Below are 12 crystals that contain phosphorus with their c-axis phonon-limited hole mobilities at 300 K, calculated with r2SCAN using VASP 6.6.1. For the mobility, the bands were fitted to HSE06 in VASP, and the electron–phonon couplings come from a GGA in Quantum ESPRESSO. Unlike the other columns, the mean atomic mass needs no calculation. The formula gives it.

```
crystal    structure  mean atomic mass (u)  c-axis phonon-limited hole mobility at 300 K (cm²/(V s))
AlPS4            I-4                  31.0                                                     17.72
AlSiP           P3m1                  28.7                                                     22.95
BaMg2P2        P-3m1                  49.6                                                     33.75
AlGaInP3        P3m1                  50.7                                                     42.54
SrMg2P2        P-3m1                  39.6                                                     43.20
Al2BP3          P3m1                  26.3                                                     61.69
In3AsP2         P3m1                  80.2                                                     69.52
SrZn2P2        P-3m1                  56.1                                                    103.97
AlGa2InP4      P-42m                  50.6                                                    185.52
In2BP3         I-4m2                  55.6                                                    274.27
Ga2BP3         I-4m2                  40.5                                                    639.07
Si2BP          I-42d                  24.5                                                    724.63
```

Knowing the mean atomic mass of a crystal in this table says little about its c-axis phonon-limited hole mobility at 300 K. The range of c-axis phonon-limited hole mobility at 300 K runs from 17.72 cm²/(V s) for AlPS4 up to 724.63 cm²/(V s) for Si2BP.